### The mean nearest-neighbour distance, surface energy, work function and maximum atomic spin moment of films that contain manganese

The table below listed the mean nearest-neighbour distance, surface energy, work function and maximum atomic spin moment of 7 films that contain manganese, all calculated with LDA in the unnamed plane-wave code.

| crystal | crystal structure | film | mean nearest-neighbour distance (Å) | surface energy (J/m²) | work function (eV) | max. spin moment of an atom (μB) |
|---|---|---|---|---|---|---|
| MnO2(100) | Pnma | 18.1 Å | 1.84 | 1.366 | 6.83 | 2.4 |
| MnNiS2(10-10) | R-3m | 4.8 Å | 2.14 | 0.022 | 5.40 | 2.9 |
| MnRhP4(110) | P2/m | 9.7 Å | 2.21 | 1.693 | 5.27 | 0.4 |
| MnMoO4(001) | P2/c | 7.1 Å | 1.84 | 1.530 | 5.21 | 2.8 |
| MnZnS2(110) | P4/mmm | 7.3 Å | 2.42 | 0.606 | 4.48 | 3.8 |
| NbMnGe(10-10) | P-62m | 11.0 Å | 2.45 | 2.842 | 4.37 | 2.3 |
| CaMn2AsP(11-20) | P3m1 | 7.5 Å | 2.34 | 1.433 | 3.98 | 2.5 |

Crystals with a larger maximum atomic spin moment mostly had a lower surface energy, though the tendency was not strict. Comparing MnMoO4(001) with MnO2(100) gave a counterexample. The maximum atomic spin moment of MnMoO4(001), 2.8 μB, was larger than that of MnO2(100), 2.4 μB, whereas its surface energy, 1.530 J/m², was higher than the 1.366 J/m² found for MnO2(100). In this set, the maximum atomic spin moment ranged from 0.4 μB for MnRhP4(110) to 3.8 μB for MnZnS2(110).